Table of effective electron mass and mean nearest-neighbour distance: crystals that contain magnesium

Listed here are the effective electron mass and mean nearest-neighbour distance of 7 crystals that contain magnesium, as obtained from PBEsol calculations run in SIESTA. The mean atomic mass is given by the formula of each crystal and was not computed.

```
crystal            mean atomic mass (u)  electron mass (mₑ)  mean nearest-neighbour distance (Å)
Mg5HgTe3Se2S (Cm)                 74.58                0.15                               2.6116
Mg5HgSe5S (Cm)                    62.42                0.16                               2.5552
MgF2 (Pa-3)                       20.77                0.49                               2.0330
MgHgTeSe (R3m)                   107.87                0.05                               2.6885
MgZnSe2 (R3m)                     61.91                0.13                               2.4945
MgZn4PbS6 (R3m)                   57.12                0.94                               2.3980
MgIn2O4 (spinel)                  45.42                0.23                               2.0936
```

The largest effective electron mass in the table belongs to MgZn4PbS6, at 0.94 mₑ. The smallest belongs to MgHgTeSe, at 0.05 mₑ. Crystals with a higher mean atomic mass mostly have a smaller effective electron mass.

The tendency does not hold for Mg5HgTe3Se2S and MgZnSe2. With 74.58 u against 61.91 u, Mg5HgTe3Se2S has the higher mean atomic mass, but with 0.15 mₑ against 0.13 mₑ, its effective electron mass is larger. The mean effective electron mass is 0.12 mₑ for the 4 crystals that contain selenium and 0.55 mₑ for all others.